## Results for surface energy relative to the bulk and H2, electron affinity, band gap and ionisation energy of films that contain silicon

The table lists the surface energy relative to the bulk and H2, electron affinity, band gap and ionisation energy of 11 films that contain silicon, as calculated with r2SCAN in GPAW.

```
crystal         crystal structure              film  surface energy against bulk and H2 (J/m²)  electron affinity (eV)  band gap (eV)  ionisation energy (eV)
Si3Sn(010)                   Fmm2   9.6 Å, H-capped                                      0.321                    3.67           0.96                    4.63
Si3GeSn2(100)                Imm2   6.1 Å, H-capped                                      0.191                    3.62           1.04                    4.66
SiGe3(100)                   C2/m  13.0 Å, H-capped                                      0.311                    3.62           1.00                    4.62
SiGe5(010)                   Imm2  12.1 Å, H-capped                                      0.363                    3.42           1.08                    4.51
SiGe2(100)                   Imma   7.9 Å, H-capped                                      0.285                    3.19           1.45                    4.64
Si2Ge3Sn(100)               I-4m2   4.1 Å, H-capped                                      0.278                    3.12           1.67                    4.79
Si5Sn(010)                   Imm2   5.9 Å, H-capped                                      0.152                    3.11           1.34                    4.45
Si4GeSn(11-20)               P3m1   4.0 Å, H-capped                                      0.162                    2.92           2.27                    5.19
SiGe(010)                      Cm   3.9 Å, H-capped                                      0.236                    2.83           2.30                    5.13
GeSiC2(100)                 P-4m2   7.9 Å, H-capped                                     −0.205                    2.42           2.48                    4.90
SiC(11-20)               wurtzite   4.6 Å, H-capped                                     −0.008                    1.57           4.12                    5.69
```

For SiGe5(010) a surface energy relative to the bulk and H2 of 0.363 J/m² was obtained, the highest in the set, and for GeSiC2(100) one of −0.205 J/m², the lowest. Crystals with a larger electron affinity tend to have a higher surface energy relative to the bulk and H2 as well. This tendency is not followed by Si3GeSn2(100) and SiGe2(100). Although Si3GeSn2(100) has the larger electron affinity (3.62 eV, compared with 3.19 eV for SiGe2(100)), its surface energy relative to the bulk and H2 of 0.191 J/m² is lower than the 0.285 J/m² of SiGe2(100).